Below you will find density of states near the Fermi level and work function of 12 films with (001) faces. The numbers come from PBEsol calculations run in CP2K. The crystal structures had been relaxed beforehand with PBE.

```
crystal       crystal structure                     film  DOS within 0.2 eV of the Fermi level (states/eV per atom)  work function (eV)
LuBi(001)                     –  12 Å, Bi at the surface                                                      0.152                 4.2
Zr2TiC3(001)               Immm                    9.7 Å                                                      0.241                 3.1
NiB(001)                   Cmcm                    8.9 Å                                                      0.317                 5.3
CuAu4(001)                 C2/m                   11.7 Å                                                      0.321                 5.3
Au(001)                     fcc                   12.5 Å                                                      0.337                 5.3
TiN(001)              rock salt                   12.7 Å                                                      0.360                 3.1
NiSi(001)                 P2_13                   11.3 Å                                                      0.364                 4.9
PdPtTe2(001)               C2/m                    6.8 Å                                                      0.539                 4.5
NiCu3Pt(001)                  –  13 Å, Pt at the surface                                                      0.921                 5.5
Ru(001)                     fcc                   15.2 Å                                                      1.349                 5.1
RhRu3(001)                 Cmcm                    4.3 Å                                                      1.445                 5.3
Mo(001)                     bcc                    4.7 Å                                                      2.206                 4.1
```

For TiN(001) and NiSi(001) the density of states near the Fermi level is almost equal (0.360 states/eV per atom vs. 0.364 states/eV per atom), whereas the work function is clearly different (3.1 eV vs. 4.9 eV). There is no obvious pattern connecting density of states near the Fermi level with work function in the table. Crystals that contain nickel (3 of them) average 5.2 eV in work function, compared with 4.4 eV for the remainder.